**Comparing crystals that contain germanium by formation energy, shear modulus and longitudinal speed of sound**

Below you will find 10 crystals that contain germanium. Their formation energy, shear modulus and longitudinal speed of sound were calculated with PET-MAD-S 1.6, and UPET was the program used. Keep in mind that the mean atomic mass needs no calculation of this kind, since the formula already fixes it.

\begin{tabular}{lrrrrr}
\hline
crystal & structure & formation energy (eV/atom) & shear modulus (GPa) & mean atomic mass (u) & longitudinal speed of sound (km/s) \\
\hline
Mo2Si3Ge & Amm2 & -0.35 & 173 & 58.1 & 7.670 \\
Ge5SnN8 & R-3m & 0.00 & 155 & 42.4 & 7.939 \\
Si4GeSnPbC5 & Pm & 0.37 & 94 & 47.6 & 6.906 \\
Hf5GeN8 & R-3m & -1.53 & 94 & 76.9 & 5.847 \\
Si5Ge3PbC3 & Cm & 0.37 & 61 & 50.1 & 6.058 \\
Pd4SiGe3 & Pm & -0.43 & 52 & 84.0 & 4.702 \\
GeSn2N4 & P2\_1/m & 0.11 & 43 & 52.3 & 5.848 \\
Si9Ge2Sn & Fmm2 & 0.16 & 39 & 43.1 & 6.341 \\
Si4GeSn3 & Pm & 0.13 & 33 & 67.6 & 4.923 \\
Si3Ge5Sn4 & Cm & 0.08 & 32 & 76.9 & 4.513 \\
\hline
\end{tabular}

Next, compare mean atomic mass and longitudinal speed of sound. In this table, a higher mean atomic mass usually goes along with a lower longitudinal speed of sound. Looking closely, Mo2Si3Ge and Si5Ge3PbC3 do not fit the pattern. The mean atomic mass is 58.1 u for Mo2Si3Ge and 50.1 u for Si5Ge3PbC3, while the longitudinal speed of sound is 7.670 km/s for Mo2Si3Ge and 6.058 km/s for Si5Ge3PbC3, so the longitudinal speed of sound of Mo2Si3Ge is higher. Even with almost the same mean atomic mass, 42.4 u for Ge5SnN8 and 43.1 u for Si9Ge2Sn, these two crystals differ clearly in longitudinal speed of sound, at 7.939 km/s and 6.341 km/s.